The table lists the volume per atom, shear modulus and bulk modulus of 10 crystals of space group Cmmm, calculated with MACE-MPA-0 in MACE.

| crystal | volume per atom (Å³) | shear modulus (GPa) | bulk modulus (GPa) |
|---|---|---|---|
| ZrFeH2 | 9.034 | 51.8 | 167 |
| Al6NiPt2Ru3 | 13.627 | 95.6 | 204 |
| Zn4Ni3Ag | 13.092 | 37.1 | 120 |
| ZrHfCo4Si4 | 13.530 | 100.9 | 189 |
| NaLiTa2S6 | 20.844 | 34.7 | 71 |
| La3TiAl2O9 | 11.513 | 106.4 | 196 |
| Co5W2Mo | 12.343 | 105.4 | 240 |
| RuPbO4 | 13.165 | 46.5 | 106 |
| MnCrO4 | 9.870 | 89.5 | 206 |
| TaBiSe2O2 | 20.142 | 19.2 | 88 |

The bulk modulus ranges from 71 GPa for NaLiTa2S6 to 240 GPa for Co5W2Mo. Crystals with a higher bulk modulus mostly have a higher shear modulus. One exception: MnCrO4 has a higher bulk modulus than ZrHfCo4Si4 (206 GPa against 189 GPa), while its shear modulus is lower (89.5 GPa against 100.9 GPa).